**Table of net spin moment per atom and density of states near the Fermi level for crystals of three elements**

With LDA in FLEUR MaX-R8.1, the net spin moment per atom and density of states near the Fermi level were calculated for 11 crystals of three elements, and the table collects the results. Before these calculations, the structures were relaxed with PBE.

```
crystal,structure,net moment per atom (μB),DOS within 0.2 eV of the Fermi level (states/eV per atom)
MnMoP2,P-3m1,0.33,0.528
CrMoB4,Immm,0.19,0.638
CrMoB4,P6/mmm,0.22,0.696
TiWSn6,C2/m,0.00,0.836
V3InN4,Pm-3m,0.33,0.903
MnCoNi6,P4/mmm,1.08,1.313
FeNi4Pt2,R-3m,0.83,1.477
MnNi6Pt,P4/mmm,0.80,1.698
Ru6SiGe,P4/mmm,0.00,1.737
TiCo4W,F-43m,0.00,1.788
NdRuO3,cubic perovskite,0.54,2.762
```

The values of net spin moment per atom and density of states near the Fermi level in the table appear unrelated.